Here are calculated values for 7 crystals that contain chromium, covering formation energy and net spin moment per atom, obtained with PBEsol using the unnamed code.

| crystal | structure | formation energy (eV/atom) | net moment per atom (μB) |
|---|---|---|---|
| LaCrAsS | P4/nmm | -1.01 | 0.000 |
| NaCr3N | P-4m2 | 0.36 | 0.000 |
| CrW2MoN4 | Cm | -0.47 | 0.158 |
| TiCr3S6 | R3 | -0.92 | 0.200 |
| TiCrO4 | Pmn2_1 | -2.48 | 0.333 |
| Ta2CrC3 | Immm | -0.38 | 0.338 |
| Cr4InAuSe8 | F-43m | -0.43 | 0.852 |

Sorting by formation energy tells little about the net spin moment per atom here, as the two do not appear to be related.